### Volume per atom and density across a set of crystals of space group R3m

We have now calculated the volume per atom and density for 15 crystals of space group R3m, using PBE in GPAW, and the results are collected in the table. The mean atomic mass in the table follows from the formula alone, so no calculation was needed for it.

| crystal | volume per atom (Å³) | mean atomic mass (u) | density (g/cm³) |
|---|---|---|---|
| B2PN | 8.9 | 16.65 | 3.1 |
| Ge2SnN4 | 11.4 | 45.71 | 6.7 |
| GeSiC2 | 11.9 | 31.18 | 4.4 |
| SrTiO3 | 12.3 | 36.70 | 4.9 |
| TiSnPb2O6 | 13.5 | 67.70 | 8.3 |
| In2O3 | 13.9 | 55.53 | 6.6 |
| Ti2AlPd2P | 17.2 | 61.09 | 5.9 |
| SrLi4TeC | 18.2 | 36.43 | 3.3 |
| NiAgAsBr | 20.3 | 80.35 | 6.6 |
| MgRhAs2 | 23.9 | 69.26 | 4.8 |
| Si3Sn | 24.0 | 50.74 | 3.5 |
| MnZnSe2 | 24.7 | 69.56 | 4.7 |
| LiAgIBr | 26.3 | 80.40 | 5.1 |
| CdSnTe3 | 30.6 | 122.78 | 6.7 |
| ScAuTe2 | 34.2 | 124.28 | 6.0 |

The volume per atom is largest for ScAuTe2 and smallest for B2PN, with values of 34.2 Å³ and 8.9 Å³. As a rough rule here, the higher the mean atomic mass, the larger the volume per atom.

The trend does not hold for TiSnPb2O6 compared with SrLi4TeC. With 67.70 u against 36.43 u, TiSnPb2O6 has the higher mean atomic mass, but its volume per atom of 13.5 Å³ is smaller than that of SrLi4TeC, which is 18.2 Å³. Splitting the table, we find a mean volume per atom of 27.7 Å³ for the 3 crystals that contain tellurium and 17.4 Å³ for the others.

Keep in mind that PBE typically overestimates volumes slightly, and the densities are slightly too low as a result.